For 10 point defects in crystals that contain copper I calculated the maximum shift of a host atom and outward shift of the neighbours with EAM in LAMMPS. The results are in the table that follows.

\begin{tabular}{lrrrr}
\hline
crystal & crystal structure & defect & max. shift of a host atom (Å) & mean outward shift of neighbours (Å) \\
\hline
CoNiCu & P3m1 & Ni vacancy, cell of 26 atoms & 0.05 & -0.03 \\
Al6Cu & C2/m & Cu vacancy, cell of 34 atoms & 0.08 & -0.03 \\
Ni2Cu & CdI2 type & Ni-on-Cu antisite, cell of 27 atoms & 0.01 & 0.00 \\
Al7Cu & C2/m & Cu-on-Al antisite (site 3 of 4), cell of 32 atoms & 0.08 & -0.05 \\
AlCu2Ag & P3m1 & Cu-on-Al antisite, cell of 36 atoms & 0.05 & -0.03 \\
CuPt & R-3m & Cu-on-Pt antisite, cell of 32 atoms & 0.03 & -0.03 \\
MgCu2 & cubic Laves & Mg vacancy, cell of 23 atoms & 0.05 & -0.02 \\
Al2Cu & Cmcm & Cu vacancy, cell of 35 atoms & 0.08 & -0.02 \\
Al4Cu9 & P-43m & Cu vacancy (site 4 of 6), cell of 51 atoms & 0.14 & -0.05 \\
CoCu6Pt & P4/mmm & Cu-on-Pt antisite, cell of 32 atoms & 0.02 & -0.01 \\
\hline
\end{tabular}

In general, a larger maximum shift of a host atom goes with a smaller outward shift of the neighbours in this set, with some exceptions. An example against the trend: the Cu vacancy in Al2Cu has a larger maximum shift of a host atom than the Ni vacancy in CoNiCu, 0.08 Å compared with 0.05 Å, and still a larger outward shift of the neighbours, −0.02 Å compared with −0.03 Å. Crystals that contain aluminium (5 of them) average 0.09 Å in maximum shift of a host atom, while the remaining ones average 0.03 Å.